Values of maximum zone-centre phonon frequency without LO shift, maximum atomic spin moment and density for 7 crystals of two elements follow. They were calculated with PBEsol in GPAW.

```
crystal    structure  max. phonon at Γ, no LO shift (cm⁻¹)  max. spin moment of an atom (μB)  density (g/cm³)
MgMn       CsCl type                                286.52                               3.2            4.098
NiO      zinc blende                                434.85                               1.4            5.798
Fe3Sn          Fm-3m                                256.39                               2.5            9.126
CoCu            Pmmn                                286.36                               1.5            9.298
MnBi       NiAs type                                221.04                               3.3           10.097
VPd3      Cu3Au type                                221.87                               1.3           10.834
FePt3     Cu3Au type                                194.03                               3.2           18.475
```

NiO has the highest maximum zone-centre phonon frequency without LO shift (434.85 cm⁻¹), FePt3 the lowest maximum zone-centre phonon frequency without LO shift (194.03 cm⁻¹). Crystals with a higher maximum zone-centre phonon frequency without LO shift mostly have a lower density. NiO is an exception: its maximum zone-centre phonon frequency without LO shift is higher than that of MgMn (434.85 cm⁻¹ against 286.52 cm⁻¹), yet its density is higher (5.798 g/cm³ against 4.098 g/cm³).